**Formation energy, density of states near the Fermi level and lattice parameter a of crystals with the rock-salt structure**

Let us work through a set of 10 crystals with the rock-salt structure. Their formation energy, density of states near the Fermi level and lattice parameter a were calculated with GPAW at the WC level and are listed below.

```
crystal,formation energy (eV/atom),DOS within 0.2 eV of the Fermi level (states/eV per atom),a (Å)
YHg,-0.34,1.3,6.06
VN,-1.11,0.8,4.09
VH,-0.23,0.8,3.91
CoH,-0.05,0.6,3.67
SiSn,0.27,0.5,5.58
GeC,1.15,0.4,4.35
AlAs,-0.24,0.4,5.26
BP,0.57,0.4,4.30
ZrN,-1.95,0.3,4.55
TaC,-0.68,0.3,4.45
```

Plotting density of states near the Fermi level against lattice parameter a for this table would show a scatter without a clear trend.